For 6 bismuth-doped crystals, the table gives the gap between filled and empty levels and maximum atomic spin moment as calculated with optB86b-vdW in VASP 6.6.1. The calculations use structures previously relaxed with r2SCAN.

```
crystal,crystal structure,defect,gap between filled and empty levels (eV),max. spin moment of an atom (μB)
BeCd3S4,P-43m,"Bi-doped, cell of 32 atoms",0.000,0.261
MgGeP2,I-42d,"Bi-doped, cell of 40 atoms",0.000,0.201
AlAgTe2,I-42d,"Bi-doped, cell of 32 atoms",0.044,0.332
Mg2HfGeO6,R3,"Bi-doped, cell of 40 atoms",0.125,0.164
KAuS,Cmcm,"Bi-doped, cell of 24 atoms",0.158,0.413
Mg2SiO4,P-3m1,"Bi-doped, cell of 42 atoms",0.344,0.249
```

For these crystals, maximum atomic spin moment and gap between filled and empty levels are not clearly related. Crystals that contain magnesium (3 in the table) average 0.205 μB in maximum atomic spin moment, the others 0.335 μB. In the table, the largest maximum atomic spin moment belongs to Bi-doped KAuS (0.413 μB) and the smallest maximum atomic spin moment to Bi-doped Mg2HfGeO6 (0.164 μB).